**Oxygen vacancies: defect formation energy, maximum shift of a host atom, maximum gap near the Fermi level and outward shift of the neighbours**

Let's look at 13 oxygen vacancies. We use VASP 6.6.1 with r2SCAN to calculate their defect formation energy, maximum shift of a host atom, maximum gap near the Fermi level and outward shift of the neighbours, and the table sums them up.

```
crystal    crystal structure                                               defect  defect formation energy (eV)  max. shift of a host atom (Å)  max. gap near the Fermi level (eV)  mean outward shift of neighbours (Å)
Ba3Mn2O8                R-3m            O vacancy (5-fold site), cell of 25 atoms                          3.70                           0.85                                0.57                                 0.850
BaTiB2O6                 R-3                          O vacancy, cell of 29 atoms                          6.20                           0.43                                1.42                                −0.302
YTaSi2O8               I-4m2            O vacancy (site 1 of 2), cell of 35 atoms                          5.69                           0.23                                1.84                                −0.213
TeO2                P4_12_12                          O vacancy, cell of 23 atoms                          1.11                           0.25                                1.87                                −0.118
BaTiO3                    Pm           O vacancy (next to 1 Ti), cell of 29 atoms                          5.65                           0.32                                2.16                                 0.312
TiO2                  P2_1/c            O vacancy (3-fold site), cell of 23 atoms                          0.03                           0.19                                2.48                                 0.061
ZrHf2TiO8              I-42m            O vacancy (3-fold site), cell of 23 atoms                          6.44                           0.23                                2.51                                −0.029
MgO              zinc blende                          O vacancy, cell of 31 atoms                          6.82                           0.01                                2.66                                 0.011
Ta2O5                   Pbam            O vacancy (site 1 of 3), cell of 27 atoms                          6.26                           0.22                                2.71                                −0.011
Al2O3                    R3m            O vacancy (site 2 of 3), cell of 34 atoms                          7.26                           0.65                                3.75                                −0.102
Si2GeSnO8                 C2            O vacancy (site 2 of 4), cell of 23 atoms                          4.22                           0.47                                3.87                                −0.292
BAsO4                    I-4                          O vacancy, cell of 29 atoms                          2.58                           0.44                                3.90                                 0.428
Al2SiO5                 Pnma  O vacancy (next to 1 Al and 1 Si), cell of 31 atoms                          6.06                           0.28                                5.23                                −0.274
```

The O vacancy in Ba3Mn2O8 has the largest maximum shift of a host atom in the table, 0.85 Å, and the O vacancy in MgO has the smallest, 0.01 Å. If we plot maximum shift of a host atom against defect formation energy for these crystals, we get no clear pattern. Group the 3 crystals that contain barium together, and their mean maximum shift of a host atom comes to 0.53 Å. The rest come to 0.30 Å.